Each of the 9 films with (110) faces below is given with its work function, mean nearest-neighbour distance and surface energy. These were calculated with PBEsol in VASP.

```
crystal      crystal structure    film  work function (eV)  mean nearest-neighbour distance (Å)  surface energy (J/m²)
Sr2Si(110)                Pnma   6.4 Å                2.53                                 3.00                    0.6
LiHg(110)            CsCl type   4.6 Å                3.43                                 2.87                    0.6
TiNbCN(110)             P4/mmm   4.3 Å                3.11                                 2.08                    1.7
ThS(110)             rock salt   4.0 Å                3.10                                 2.81                    1.4
PdSn4(110)                Ccce  11.2 Å                4.15                                 2.71                    0.7
YSb(110)             rock salt   6.5 Å                3.95                                 3.01                    1.2
HfC(110)           zinc blende   5.3 Å                3.45                                 2.10                    2.2
Sn(110)               I4_1/amd   8.2 Å                4.42                                 2.98                    0.7
NiPt(110)               P4/mmm   9.5 Å                5.43                                 2.56                    2.4
```

In general, the larger the mean nearest-neighbour distance, the lower the surface energy. YSb(110) and LiHg(110) go against this. The mean nearest-neighbour distance of YSb(110) is larger, 3.01 Å against 2.87 Å. Yet its surface energy is higher, 1.2 J/m² against 0.6 J/m². YSb(110) has the largest mean nearest-neighbour distance in the table, 3.01 Å. TiNbCN(110) has the smallest mean nearest-neighbour distance, 2.08 Å.